The values below are calculated with PBE in VASP and cover the elastic constant C11 and lattice parameter a of 6 crystals of the CsCl type that contain mercury.

```
crystal  C11 (GPa)  a (Å)
CuHg         98.11  3.235
AgHg         61.38  3.450
YHg          90.45  3.727
CaHg         54.45  3.802
LaHg         61.74  3.914
BaHg         36.78  4.203
```

In most cases, the crystal with the larger lattice parameter a has the lower elastic constant C11. Compared with AgHg, YHg has a larger lattice parameter a (3.727 Å against 3.450 Å) but a higher elastic constant C11 (90.45 GPa against 61.38 GPa), contrary to the trend. With 98.11 GPa, CuHg tops the table in elastic constant C11, and BaHg comes last with 36.78 GPa.